## Results for crystals of space group P2/m: mean nearest-neighbour distance, minimum direct gap, density and formation energy

Below are mean nearest-neighbour distance, minimum direct gap, density and formation energy of 8 crystals of space group P2/m, all computed with LDA using SIESTA.

| crystal | mean nearest-neighbour distance (Å) | minimum direct gap (eV) | density (g/cm³) | formation energy (eV/atom) |
|---|---|---|---|---|
| Pb8Se5S3 | 2.99 | 0.167 | 8.2 | −0.63 |
| BiSbTeSe2 | 2.90 | 0.218 | 7.1 | −0.26 |
| ZrPtSe2S2 | 2.48 | 0.466 | 6.8 | −0.95 |
| Al4Se3S3 | 2.40 | 0.538 | 3.7 | −1.04 |
| Mg4GaCuO6 | 2.02 | 0.592 | 4.8 | −2.52 |
| ZrHfS4 | 2.52 | 0.644 | 5.3 | −1.82 |
| HfSn3O8 | 2.06 | 1.471 | 7.6 | −2.55 |
| Sc2GaInN4 | 2.20 | 1.801 | 6.3 | −1.41 |

Broadly, a crystal with a higher formation energy has a smaller minimum direct gap. One case against the tendency is Sc2GaInN4 versus Mg4GaCuO6: formation energy −1.41 eV/atom against −2.52 eV/atom, but minimum direct gap 1.801 eV against 0.592 eV, so the minimum direct gap of Sc2GaInN4 is larger. Although Mg4GaCuO6 and HfSn3O8 nearly match in formation energy (−2.52 eV/atom against −2.55 eV/atom), their minimum direct gaps are clearly apart, 0.592 eV against 1.471 eV.